Calculations with PBE+D4 in GPAW 26.7.0 give the density and volume per atom of the 13 crystals of two elements listed here. Mean atomic masses are given for reference. They follow from the chemical formulas and are not results of the calculations.

| crystal | mean atomic mass (u) | density (g/cm³) | volume per atom (Å³) |
|---|---|---|---|
| AuSn (NiAs type) | 157.84 | 11.41 | 22.97 |
| HfTe2 (CdI2 type) | 144.56 | 8.28 | 29.00 |
| GdIn3 (Cu3Au type) | 125.43 | 8.60 | 24.21 |
| MoTe2 (P6_3/mmc) | 117.05 | 8.08 | 24.06 |
| TaSe2 (CdI2 type) | 112.96 | 8.75 | 21.43 |
| SbAs (R3m) | 98.34 | 6.55 | 24.92 |
| CuI (zinc blende) | 95.22 | 5.85 | 27.03 |
| GaAs (Cmmm) | 72.32 | 6.28 | 19.13 |
| TiSe2 (CdI2 type) | 68.60 | 5.43 | 20.97 |
| CdO (rock salt) | 64.20 | 8.11 | 13.15 |
| ScGa3 (Cu3Au type) | 63.53 | 6.39 | 16.51 |
| ScAl3 (Cu3Au type) | 31.48 | 3.13 | 16.69 |
| SiO2 (P6_222) | 20.03 | 2.35 | 14.15 |

Among these crystals, the density is highest for AuSn and lowest for SiO2, at 11.41 g/cm³ and 2.35 g/cm³ respectively. As a rule, the crystals with the higher density are also those whose mean atomic mass is higher. The trend does not hold everywhere. Compared with CuI, CdO has a higher density (8.11 g/cm³ against 5.85 g/cm³), but its mean atomic mass is lower (64.20 u against 95.22 u). Each atom of CuI occupies 27.03 Å³ on average, while in CdO the figure is 13.15 Å³. Because density is the mean atomic mass divided by the volume per atom, this makes CuI the less dense of the two, even though its atoms are heavier.